The table holds calculated formation energy, volume per atom and density for 12 crystals of three elements. All runs used SevenNet-l3i5 in SevenNet 0.13.0.

```
crystal,structure,formation energy (eV/atom),volume per atom (Å³),density (g/cm³)
Cu2PdPt,C2/m,-0.117,13.891,12.8
TaNb2N3,P-3m1,-0.902,10.936,10.3
NiPdGe,P-62m,-0.428,13.857,9.5
HfNb2C3,C2/m,-0.724,11.770,9.4
HfSnO4,P-42_1m,-2.565,12.688,7.9
Ni7Si2Ge2,P3m1,-0.371,12.023,7.7
MnNiAs2,P-3m1,-0.271,15.274,7.2
ZrNiP,P-62m,-1.099,14.467,6.9
Ni3RuSi4,Pm,-0.542,12.666,6.4
Si3Sn2Pb3,Pm,0.344,33.017,5.9
Cd3SnS4,Cmmm,-0.475,21.789,5.6
SnSiO4,R-3m,-1.986,22.808,2.6
```

As a rule, the density is lower where the volume per atom is larger, with some exceptions. Compare Cu2PdPt with Ni7Si2Ge2: Cu2PdPt has the larger volume per atom (13.891 Å³ versus 12.023 Å³), but a density (12.8 g/cm³) that is higher than that of Ni7Si2Ge2 (7.7 g/cm³). Cu2PdPt is the denser crystal despite its larger volume per atom. The reason is its mean atomic mass, 107.1 u compared with 55.7 u for Ni7Si2Ge2, which more than offsets the extra volume. Likewise, NiPdGe and Ni3RuSi4 do not follow the pattern. The larger volume per atom belongs to NiPdGe (13.857 Å³ vs. 12.666 Å³ for Ni3RuSi4), while the density of NiPdGe, 9.5 g/cm³, is higher than that of Ni3RuSi4, 6.4 g/cm³. The mean atomic mass explains the result. For NiPdGe it is 79.2 u, for Ni3RuSi4 48.7 u, and this heavier mass outweighs the larger volume per atom of NiPdGe, making NiPdGe the denser of the two.